The following table gives the minimum direct gaps of 15 crystals that contain sulfur, as calculated with PBE in GPAW. Before these calculations, the structures were relaxed with PBEsol. The mean atomic mass given in the table was not a result of the calculations but followed directly from the chemical formula.

| crystal | mean atomic mass (u) | minimum direct gap (eV) |
|---|---|---|
| In2S3 (Cc) | 65.2 | 1.64 |
| Sn4TeS7 (R3m) | 68.9 | 0.33 |
| Zn3Se2S (I-4m2) | 64.4 | 1.56 |
| Ge3PbS4 (Cm) | 69.2 | 1.11 |
| SiS2 (I-42d) | 30.7 | 3.34 |
| AlGaS3 (Cm) | 38.6 | 1.40 |
| Al2S3 (Cc) | 30.0 | 2.90 |
| CdZnS2 (R3m) | 60.5 | 1.41 |
| Sr2HfSnS6 (P-3m1) | 66.5 | 0.72 |
| CdSO4 (Pmn2_1) | 34.7 | 3.53 |
| BiSbTe2S (Pm) | 123.6 | 0.30 |
| InCd2AgS4 (Pmn2_1) | 72.0 | 0.80 |
| In2S3 (R-3c) | 65.2 | 0.74 |
| Zn5HgTe5S (Cm) | 99.8 | 0.56 |
| Li2AlInS4 (I-4) | 35.5 | 2.99 |

Crystals with a larger minimum direct gap generally had a lower mean atomic mass. An exception to this tendency was In2S3 (Cc): its minimum direct gap was larger than that of AlGaS3 (1.64 eV against 1.40 eV), yet its mean atomic mass was higher (65.2 u against 38.6 u). Ge3PbS4 and Sr2HfSnS6 also departed from the tendency: the minimum direct gap of Ge3PbS4 was larger (1.11 eV compared with 0.72 eV), but its mean atomic mass (69.2 u) was higher than the mean atomic mass of Sr2HfSnS6 (66.5 u). Of the crystals in the table, CdSO4 had the largest minimum direct gap, at 3.53 eV, and BiSbTe2S the smallest, at 0.30 eV. Among the crystals in the table, 3 contain tellurium. Their mean minimum direct gap was 0.40 eV, while that of the others was 1.84 eV.